# Computed mean nearest-neighbour distance and formation energy for crystals that contain aluminium

We report here the mean nearest-neighbour distance and formation energy of 12 crystals that contain aluminium, as calculated at the LDA level in VASP.

```
crystal	structure	mean nearest-neighbour distance (Å)	formation energy (eV/atom)
TiTaAl2	P4/mmm	2.78	-0.327
TiTaNbAl9	Cm	2.67	-0.402
AlInBiP	Pm	2.53	-0.070
AlGa2InS6	R3	2.38	-0.791
ScAlGa2S6	R3	2.38	-1.108
HfTa3Al2C2	P3m1	2.34	-0.626
Y2Sc4AlInN8	Fmmm	2.19	-1.786
AlB2P3	P3m1	2.04	-0.248
La2AlRuO6	Fm-3m	2.03	-3.095
Lu3AlO6	R-3	1.99	-3.822
YScAl2N4	P4mm	1.98	-1.697
LaAlO3	R-3	1.98	-3.467
```

Crystals with a higher formation energy generally have a larger mean nearest-neighbour distance as well. AlB2P3 and AlGa2InS6 depart from this pattern: with -0.248 eV/atom against -0.791 eV/atom, AlB2P3 has the higher formation energy, yet its mean nearest-neighbour distance of 2.04 Å is smaller than the 2.38 Å found for AlGa2InS6.